Crystals that contain manganese, calculated maximum zone-centre phonon frequency without LO shift, density and mean nearest-neighbour distance

This table holds calculated maximum zone-centre phonon frequency without LO shift, density and mean nearest-neighbour distance of 6 crystals that contain manganese. Method: HISS, program: the unnamed code. Mean atomic mass is fixed by the formula, so it is not a result of these calculations.

```json
[
  {"crystal": "TiMnIrGe (F-43m)", "mean atomic mass (u)": 91.9, "max. phonon at Γ, no LO shift (cm⁻¹)": 303, "density (g/cm³)": 11.638, "mean nearest-neighbour distance (Å)": 2.5731},
  {"crystal": "MnO (wurtzite)", "mean atomic mass (u)": 35.5, "max. phonon at Γ, no LO shift (cm⁻¹)": 488, "density (g/cm³)": 4.328, "mean nearest-neighbour distance (Å)": 2.0654},
  {"crystal": "MnAlCu2 (Heusler)", "mean atomic mass (u)": 52.3, "max. phonon at Γ, no LO shift (cm⁻¹)": 260, "density (g/cm³)": 6.327, "mean nearest-neighbour distance (Å)": 2.6118},
  {"crystal": "HfMnIrGe (F-43m)", "mean atomic mass (u)": 124.6, "max. phonon at Γ, no LO shift (cm⁻¹)": 258, "density (g/cm³)": 14.237, "mean nearest-neighbour distance (Å)": 2.6625},
  {"crystal": "ZrMnIrGe (F-43m)", "mean atomic mass (u)": 102.8, "max. phonon at Γ, no LO shift (cm⁻¹)": 265, "density (g/cm³)": 11.592, "mean nearest-neighbour distance (Å)": 2.6740},
  {"crystal": "MnN (zinc blende)", "mean atomic mass (u)": 34.5, "max. phonon at Γ, no LO shift (cm⁻¹)": 561, "density (g/cm³)": 5.875, "mean nearest-neighbour distance (Å)": 1.8497}
]
```

The highest maximum zone-centre phonon frequency without LO shift belongs to MnN (561 cm⁻¹), the lowest to HfMnIrGe (258 cm⁻¹). Crystals with a higher mean atomic mass mostly have a lower maximum zone-centre phonon frequency without LO shift. TiMnIrGe does not fit this trend. Its mean atomic mass is higher than that of MnAlCu2 (91.9 u against 52.3 u), yet its maximum zone-centre phonon frequency without LO shift is higher (303 cm⁻¹ against 260 cm⁻¹). Mean maximum zone-centre phonon frequency without LO shift: 275 cm⁻¹ for the 3 crystals that contain germanium, 436 cm⁻¹ for the rest.